Calculations with CP2K 2026.2 at the LDA level have now been completed for 11 zinc vacancies, and the table gives their maximum shift of a host atom and outward shift of the neighbours.

```
crystal,crystal structure,defect,max. shift of a host atom (Å),mean outward shift of neighbours (Å)
ZnGeSb2,I-42d,"Zn vacancy, cell of 31 atoms",0.33,-0.33
ZnGeP2,I-42d,"Zn vacancy, cell of 31 atoms",0.22,-0.21
Zn5Cd5Te8S2,Cm,"Zn vacancy (site 5 of 5), cell of 39 atoms",0.42,-0.21
ZnCdTe2,P3m1,"Zn vacancy, cell of 35 atoms",0.35,-0.15
MgZn2Cd2Te5,R3m,"Zn vacancy (site 1 of 2), cell of 29 atoms",0.31,-0.12
ZnHgSe2,R3m,"Zn vacancy, cell of 27 atoms",0.31,-0.12
ZnS,R3m,"Zn vacancy (site 5 of 5), cell of 39 atoms",0.18,-0.09
ZnHg2Te2S,Imm2,"Zn vacancy, cell of 29 atoms",0.35,-0.06
MgZn2S3,P3m1,"Zn vacancy (site 2 of 2), cell of 23 atoms",0.21,-0.05
ZnAg3,P6_3/mmc,"Zn vacancy, cell of 23 atoms",0.04,-0.01
ZnIn2S4,–,"Zn vacancy, sheet, cell of 27 atoms",0.09,0.03
```

- For maximum shift of a host atom, the range runs from 0.04 Å for the Zn vacancy in ZnAg3 up to 0.42 Å for the Zn vacancy in Zn5Cd5Te8S2.
- Crystals with a larger outward shift of the neighbours mostly have a smaller maximum shift of a host atom, though not in every case.
- Against this trend, the Zn vacancy in ZnHg2Te2S has a larger outward shift of the neighbours than the Zn vacancy in ZnGeP2 (−0.06 Å and −0.21 Å), but its maximum shift of a host atom of 0.35 Å is larger than the 0.22 Å of the Zn vacancy in ZnGeP2.
- Of the crystals listed, 4 contain tellurium. Their mean maximum shift of a host atom is 0.36 Å, while the remaining ones average 0.20 Å.